# Table of volume per atom, minimum direct gap, effective electron mass and density for crystals that contain indium

I calculated the volume per atom, minimum direct gap, effective electron mass and density of 8 crystals that contain indium with WC, using SIESTA, and the table lists the results.

```
crystal	structure	volume per atom (Å³)	minimum direct gap (eV)	electron mass (mₑ)	density (g/cm³)
Al3InN4	Pm-3m	9.76	3.11	0.366	5.4
KInS2	I4/mcm	24.94	2.16	0.286	3.6
Zn2AlInO5	P6_3/mmc	11.48	1.71	0.249	5.7
ScAlIn2O6	C2/m	11.10	1.49	0.299	5.9
In4SiO8	C2/m	12.95	1.20	0.208	6.1
Zn3GaInO6	R3m	11.90	1.10	0.179	6.0
YInN2	R3m	16.93	0.88	0.138	5.7
GaInN2	R-3m	11.25	0.47	0.300	7.8
```

On the whole, the volume per atom is smaller where the effective electron mass is larger. The volume per atom of KInS2 is larger than that of Zn3GaInO6 (24.94 Å³ against 11.90 Å³), even though KInS2 has the larger effective electron mass (0.286 mₑ against 0.179 mₑ). I find the largest volume per atom for KInS2 and the smallest for Al3InN4, at 24.94 Å³ and 9.76 Å³ respectively.